The density, elastic constant C33 and Young's modulus of crystals of three elements

The table below lists the density, elastic constant C33 and Young's modulus of 17 crystals of three elements. I calculated all values with SevenNet-0+D3(BJ) in SevenNet.

| crystal | structure | density (g/cm³) | C33 (GPa) | Young's modulus (GPa) |
|---|---|---|---|---|
| Th2SeN2 | I4/mmm | 9.342 | 131 | 73 |
| LaNdO3 | P3m1 | 6.966 | 135 | 96 |
| Hf3Se2S4 | P-3m1 | 6.827 | 48 | 62 |
| CdTiO3 | R3c | 6.021 | 151 | 137 |
| Sn3Se5S | P3m1 | 5.941 | 43 | 38 |
| ZnGeN2 | R3m | 5.904 | 311 | 175 |
| In2TeSe | P3m1 | 5.594 | 45 | 21 |
| LiInO2 | P4/nmm | 5.441 | 236 | 97 |
| Zn4TeSe3 | P3m1 | 5.400 | 100 | 51 |
| CdSe3C | R-3c | 5.203 | 48 | 25 |
| MnCdSe2 | R3m | 5.047 | 75 | 29 |
| CaInAs | P3m1 | 4.814 | 69 | 49 |
| GaInS2 | P6_3mc | 4.308 | 45 | 37 |
| Si6SnC7 | R3m | 3.978 | 391 | 267 |
| Li3PSe4 | I-42m | 3.459 | 26 | 13 |
| Al2AsP | R3m | 3.090 | 152 | 87 |
| TiSiO4 | R-3m | 1.895 | 217 | 79 |

If I sort the table by elastic constant C33, Si6SnC7 comes out on top at 391 GPa and Li3PSe4 at the bottom at 26 GPa. Crystals with a higher elastic constant C33 mostly turn out to have a higher Young's modulus as well. The rule does not hold for CdSe3C compared with Sn3Se5S. Its elastic constant C33 is higher (48 GPa versus 43 GPa), but its Young's modulus is lower (25 GPa versus 38 GPa). On average, the elastic constant C33 is 64 GPa for the 8 crystals that contain selenium and 190 GPa for the rest.